**Maximum atomic spin moment and work function for a set of films that contain manganese**

Listed below are the maximum atomic spin moment and work function of 9 films that contain manganese, as calculated in SIESTA 5.4.2 with LDA. The calculations were performed on crystal structures that had first been relaxed with PBE.

| crystal | crystal structure | film | max. spin moment of an atom (μB) | work function (eV) |
|---|---|---|---|---|
| MnAlAu2(110) | Heusler | 9.0 Å | 4.122 | 4.86 |
| MnTe(10-10) | NiAs type | 3.7 Å | 4.127 | 4.75 |
| MnAlNi(11-20) | P6_3/mmc | 6.2 Å | 3.388 | 4.75 |
| MnFeTe2(10-10) | P-3m1 | 3.6 Å | 3.967 | 4.71 |
| MnCoAs2(100) | Pmn2_1 | 5.2 Å | 3.318 | 4.65 |
| MnNi2Sn(110) | Heusler | 4.3 Å | 3.897 | 4.47 |
| Mn3Sn(0001) | P6_3/mmc | 4.3 Å | 3.300 | 4.45 |
| MnZn2Cu(110) | P4/mmm | 5.8 Å | 3.588 | 4.09 |
| NaMnP(100) | P4/nmm | 7.5 Å | 2.768 | 3.14 |

In most cases, a larger work function is accompanied by a larger maximum atomic spin moment. MnAlNi(11-20) departs from this tendency: its work function is larger than that of MnNi2Sn(110) (4.75 eV against 4.47 eV), yet its maximum atomic spin moment is smaller (3.388 μB against 3.897 μB).

A further exception is found for MnCoAs2(100) and MnZn2Cu(110). Although MnCoAs2(100) has the larger work function (4.65 eV against 4.09 eV), its maximum atomic spin moment of 3.318 μB is smaller than that of MnZn2Cu(110), which is 3.588 μB. The maximum atomic spin moment ranges from 2.768 μB for NaMnP(100) to 4.127 μB for MnTe(10-10).